**Results for crystals of space group I4_1/amd: formation energy and density**

The following 8 crystals of space group I4_1/amd are shown with formation energy and density. The calculations used AM05 and were run in SIESTA.

```
crystal  formation energy (eV/atom)  density (g/cm³)
LiBiTe2                       −0.48              6.6
NaBiTe2                       −0.49              6.2
HfNbC2                        −0.85             10.6
ZrHfC2                        −0.99              9.8
SiO2                          −2.66              3.8
ScPO4                         −3.04              3.7
LuPO4                         −3.11              6.5
HfO2                          −3.55              8.4
```

HfNbC2 has the highest density in the table, 10.6 g/cm³. ScPO4 has the lowest density, 3.7 g/cm³. Knowing the density of a crystal here says little about its formation energy. The density of LiBiTe2 (6.6 g/cm³) is close to that of LuPO4 (6.5 g/cm³). The formation energy, though, is −0.48 eV/atom for LiBiTe2 and −3.11 eV/atom for LuPO4.